## Table of density, shear modulus and volume per atom for crystals that contain cadmium

For 9 crystals that contain cadmium, we calculated the density, shear modulus and volume per atom with MACE-MPA-0, using MACE 0.3.16. The results are collected in the table.

```
crystal,structure,density (g/cm³),shear modulus (GPa),volume per atom (Å³)
Cd2HgO3,R-3m,8.273,17.8,15.8
CdCu2SnO4,P-31m,6.048,29.8,14.5
Zn2Cd3CuO6,P3m1,6.008,20.7,14.5
Cd3AsP,Cmme,5.701,15.7,25.8
CdGe2SnO7,C2,5.505,41.9,13.4
Cd3HgSeS3,P3m1,5.389,14.4,27.5
HfCd2Cu4SnS8,Amm2,4.934,19.8,21.7
CdFe4P4S,I4/mmm,4.549,15.0,18.0
Li4Cd2SiGeO8,Pm,4.174,38.2,12.0
```

The shear modulus and the volume per atom tend to move in opposite directions in this table, although not every pair of crystals follows the pattern. Not every pair fits. Take Cd3AsP (shear modulus 15.7 GPa, volume per atom 25.8 Å³) and CdFe4P4S (shear modulus 15.0 GPa, volume per atom 18.0 Å³): Cd3AsP has the higher shear modulus, yet its volume per atom is larger. With 41.9 GPa, the shear modulus of CdGe2SnO7 is the highest in this table. The shear modulus of Cd3HgSeS3, 14.4 GPa, is the lowest.